The table lists 10 crystals that contain cadmium with their formation energy and Young's modulus, calculated with PBE in Quantum ESPRESSO.

| crystal | formation energy (eV/atom) | Young's modulus (GPa) |
|---|---|---|
| In2Cd (antifluorite) | 0.05 | 14 |
| LiCd3 (Cu3Au type) | −0.16 | 35 |
| ZnBe2CdTeSe3 (Pmm2) | −0.57 | 75 |
| MnCdS2 (Pmn2_1) | −0.60 | 46 |
| ZnBeCdS3 (P3m1) | −0.74 | 74 |
| MgCdSeS (P3m1) | −0.98 | 44 |
| ZnCd3O4 (P-43m) | −1.07 | 61 |
| ZnCdO2 (P-4m2) | −1.17 | 73 |
| CdPb3F8 (Pm-3m) | −2.32 | 59 |
| Cs2CdF4 (I4/mmm) | −2.52 | 34 |

No clear link between Young's modulus and formation energy can be seen in these values. Among these crystals, In2Cd has the lowest Young's modulus, 14 GPa, while that of ZnBe2CdTeSe3 is highest, 75 GPa.